Band gaps of crystals that contain oxygen

We calculated the band gaps of 15 crystals that contain oxygen with HSEsol in VASP, and the results are listed below. All calculations start from crystal structures relaxed with r2SCAN. Unlike the other columns, the mean atomic mass needs no calculation: it comes straight from the formula.

\begin{tabular}{lrr}
\hline
crystal & band gap (eV) & mean atomic mass (u) \\
\hline
MgPb2TeO6 (Fm-3m) & 3.92 & 66.2 \\
La3TiO6 (P-62m) & 0.00 & 56.1 \\
La2HfTiO7 (Imma) & 4.69 & 56.0 \\
HfNbO4 (P-42\_1m) & 0.00 & 55.9 \\
BaCaO2 (P-6m2) & 4.01 & 52.4 \\
Ba2ZrTiO6 (P4/mmm) & 3.69 & 51.0 \\
MgZn3Cd4O8 (P1) & 1.64 & 49.9 \\
Cu2O (Pn-3m) & 2.02 & 47.7 \\
Sc2TaNbN4O2 (Amm2) & 2.25 & 45.2 \\
Y2O3 (P2\_1/m) & 4.26 & 45.2 \\
NaLaZr2O6 (Amm2) & 4.88 & 44.0 \\
NbO2 (rutile) & 0.00 & 41.6 \\
Sc2Al3InCd3O12 (Cm) & 3.27 & 38.8 \\
Ga2O3 (C2/m) & 4.08 & 37.5 \\
ScNbO4 (Cmmm) & 3.50 & 33.6 \\
\hline
\end{tabular}

Sorting by band gap leaves the mean atomic mass scattered without a clear pattern. The 4 crystals that contain niobium have a mean band gap of 1.44 eV. The others average 3.31 eV. Compare BaCaO2 with Ga2O3: the band gap is almost equal, 4.01 eV against 4.08 eV, while the mean atomic mass is 52.4 u against 37.5 u.